Crystals that contain silicon: formation energy and volume per atom

Here we look at 9 crystals that contain silicon. Their formation energy and volume per atom were calculated with PBE in the unnamed code and are given in the table.

```
crystal      structure  formation energy (eV/atom)  volume per atom (Å³)
SrSi2           P4_132                      -0.368                  23.5
Si6GeSn          P-42m                       0.083                  22.5
LaNiSi          I4_1md                      -0.726                  20.5
ZrRu6Si3Ge3      P-6m2                      -0.267                  15.2
WSiGe           P4/mmm                      -0.104                  14.5
CoNiPdRuSi8        R3m                      -0.344                  14.4
Al4SiC2           R-3m                       0.004                  14.3
Ni4SiGe          P-6m2                      -0.374                  11.5
Ge2SiN4            R3m                      -0.192                   9.6
```

In this table the formation energy and the volume per atom are not related in any clear way. Of the crystals in the table, Si6GeSn has the highest formation energy, at 0.083 eV/atom, and LaNiSi has the lowest formation energy, at -0.726 eV/atom.